Calculated ionisation energy and minimum direct gap of films with (111) faces

This table collects calculated ionisation energy and minimum direct gap for 9 films with (111) faces. The calculations were carried out in GPAW with HSE06@PBE. Prior to the calculations reported here, each structure was relaxed with PBEsol.

```
crystal	crystal structure	film	ionisation energy (eV)	minimum direct gap (eV)
Na3AgO2(111)	–	13 Å, Ag at the surface	5.58	1.5
Rb2Se(111)	antifluorite	18.4 Å	3.72	2.8
Li2S(111)	antifluorite	13.1 Å	5.30	4.4
KNa3O2(111)	–	13 Å, K at the surface	2.93	1.8
Cs2HfCl6(111)	Fm-3m	17.8 Å	7.79	5.8
Si4Cl(111)	–	13 Å, H-capped, Cl at the surface	6.04	2.3
SrCl2(111)	fluorite	16.0 Å	8.22	6.9
Na4Li2S3(111)	–	11 Å, Li at the surface	5.90	3.7
SnF2(111)	fluorite	6.7 Å	6.26	5.2
```

The ionisation energy ranges from 2.93 eV for KNa3O2(111) up to 8.22 eV for SrCl2(111). In most cases a higher ionisation energy goes with a larger minimum direct gap. Si4Cl(111) goes against this. Its ionisation energy is higher than that of Li2S(111) (6.04 eV against 5.30 eV), yet its minimum direct gap is smaller (2.3 eV against 4.4 eV). Averaged over the 3 crystals that contain chlorine, the ionisation energy is 7.35 eV, compared with 4.95 eV for the rest.